Band gap and volume per atom of crystals of space group Fm-3m

Below are calculated band gap and volume per atom for 13 crystals of space group Fm-3m. Method: r2SCAN, program: VASP 6.6.1.

```
crystal,band gap (eV),volume per atom (Å³)
Mg2CuAuF6,0.00,11.731
Rb2TaNbO6,2.12,13.189
Rb2KInF6,6.25,19.002
Ge3Sn,0.00,20.674
Cs2AgBiCl6,2.18,31.542
Ba2ScNbS6,0.34,24.195
La2ScAlO6,3.67,11.968
Sr2CuWO6,0.00,12.460
SrTi2PbO6,2.34,12.111
Cs2NaAgF6,0.00,17.232
Cs2PtBr6,1.58,34.980
Rh7W,0.00,13.965
Mn3Si,0.00,10.813
```

I don't see any clear relation between band gap and volume per atom in this table.